Using SevenNet 0.13.0 with SevenNet-0, we calculated the Poisson's ratio and maximum zone-centre phonon frequency without LO shift of 10 crystals that contain nitrogen. Here are the numbers. The mean atomic mass is not a calculated result. It follows directly from the formula.

```
crystal          Poisson's ratio  mean atomic mass (u)  max. phonon at Γ, no LO shift (cm⁻¹)
ScInN2 (Pmmn)             0.2908                  46.9                                 492.1
TiNbCN (P3m1)             0.3044                  41.7                                 607.9
Ti2NClF2 (Pmmm)           0.3106                  30.5                                 506.4
HfTiN2 (Pmmn)             0.3306                  63.6                                 529.5
Zr2HfN3 (P-3m1)           0.3373                  67.2                                 489.3
Zr2Hf3N5 (R-3m)           0.3428                  78.8                                 488.5
AlC2N (P222_1)            0.3444                  16.3                                 911.4
NbHN (Pmn2_1)             0.3577                  36.0                                1472.8
MoN (WC type)             0.3587                  55.0                                 374.0
V6CN2 (P-31m)             0.3866                  38.4                                 578.8
```

Looking at the Poisson's ratio, V6CN2 comes out on top with 0.3866, and ScInN2 comes last with 0.2908. For this set of crystals, knowing the mean atomic mass tells us little about the Poisson's ratio. On average, the Poisson's ratio is 0.3152 for the 3 crystals that contain titanium and 0.3455 for all others.